**Crystals that contain lithium: band gap on the k-point mesh and net spin moment per atom**

We ran r2SCAN in VASP on 12 crystals that contain lithium. What came out is the band gap on the k-point mesh and net spin moment per atom you see in the table. Structures first, then these numbers. The structures were relaxed with PBE+U. Zero stands for any gap under 0.1 eV. One column doesn't come from the calculations: the mean atomic mass. You get that from the formula.

| crystal | structure | gap on the k-point mesh (eV) | net moment per atom (μB) | mean atomic mass (u) |
|---|---|---|---|---|
| LiCrBiO4 | P4_322 | 0.7 | 0.286 | 47 |
| LiCoPtO4 | Imma | 1.8 | 0.000 | 46 |
| Li2Ta2Co2O9 | P-3c1 | 1.8 | 0.000 | 43 |
| LiCrAgF6 | P-31c | 0.0 | 0.222 | 31 |
| Rb2Li3VO4 | Ibam | 1.2 | 0.200 | 31 |
| Li3NbNi2O6 | C2/m | 2.8 | 0.000 | 27 |
| CaLiNiF6 | P-31c | 1.0 | 0.333 | 24 |
| Li5V8O16 | P-1 | 0.3 | 0.034 | 24 |
| Li2VZnF7 | Imma | 0.9 | 0.182 | 24 |
| LiFeOF2 | C2/c | 1.6 | 0.000 | 23 |
| Li3Mn2F7 | C2/c | 3.8 | 0.000 | 22 |
| Li7Cr5O12 | C2/m | 0.0 | 0.542 | 21 |

Mean net spin moment per atom: 0.350 μB for the 3 crystals that contain chromium, 0.083 μB for the others. The net spin moment per atom and the band gap on the k-point mesh mostly pull in opposite directions. The crystals with the larger net spin moment per atom tend to have the smaller band gap on the k-point mesh. Here's an exception. The net spin moment per atom of CaLiNiF6, 0.333 μB, is larger than the 0.034 μB of Li5V8O16. Even so, the band gap on the k-point mesh of CaLiNiF6 is larger: 1.0 eV, where Li5V8O16 has 0.3 eV.

Keep this in mind: some of these crystals exist only on paper. Calculations of this kind do not show which ones can be made.